Calculated density of states near the Fermi level, defect formation energy and outward shift of the neighbours of point defects in crystals that contain selenium

The table contains 13 point defects in crystals that contain selenium. For each crystal it shows the density of states near the Fermi level, defect formation energy and outward shift of the neighbours, calculated with rev-vdW-DF2 in VASP 6.6.1.

```
crystal      crystal structure                                             defect  DOS within 0.4 eV of the Fermi level (states/eV per atom)  defect formation energy (eV)  mean outward shift of neighbours (Å)
TaWSe4                   P-6m2   W-on-Se antisite (next to 3 W), cell of 24 atoms                                                       0.52                         5.038                                 −0.18
Nb2Mo2Se7S                P3m1  Mo-on-Se antisite (site 1 of 7), cell of 36 atoms                                                       0.53                         4.705                                 −0.16
Hf2Te2SeS                 P3m1         Hf vacancy (3-fold site), cell of 23 atoms                                                       0.24                         4.428                                 −0.02
TaMoSeS3                  P3m1                 S-on-Ta antisite, cell of 24 atoms                                                       0.16                         4.158                                  0.10
Ta2PdSe6                  C2/m                Pd-on-Ta antisite, cell of 27 atoms                                                       0.29                         3.067                                  0.05
Nb2W2Te3Se5               P3m1         Se vacancy (site 5 of 5), cell of 35 atoms                                                       0.43                         2.845                                  0.14
TiMo3Se4S4                Pmm2         Mo vacancy (site 1 of 3), cell of 23 atoms                                                       0.19                         2.740                                  0.07
HfTiSe4                  P-3m1        Se vacancy (next to 3 Ti), cell of 23 atoms                                                       0.52                         2.678                                  0.24
ScGeSbSe4                  R3m        Se vacancy (next to 3 Ge), cell of 27 atoms                                                       0.36                         2.407                                 −0.13
Pt3Se4S2                  P3m1          S vacancy (site 1 of 2), cell of 35 atoms                                                       0.27                         1.874                                  0.06
PtSnSe4                  P-3m1                Se-on-Pt antisite, cell of 24 atoms                                                       0.25                         1.591                                  0.15
Pd2TeSe3                    Pc                Se-on-Te antisite, cell of 24 atoms                                                       0.59                         0.039                                 −0.07
CrTeSe                    P3m1                Se-on-Te antisite, cell of 27 atoms                                                       0.54                        −0.393                                 −0.09
```

Knowing the outward shift of the neighbours of a crystal in this table does not tell us much about its defect formation energy. The W-on-Se antisite in TaWSe4 has the highest defect formation energy, 5.038 eV. The Se-on-Te antisite in CrTeSe has the lowest, −0.393 eV. The energies below describe neutral defects. Any atom added or removed is exchanged with the pure element.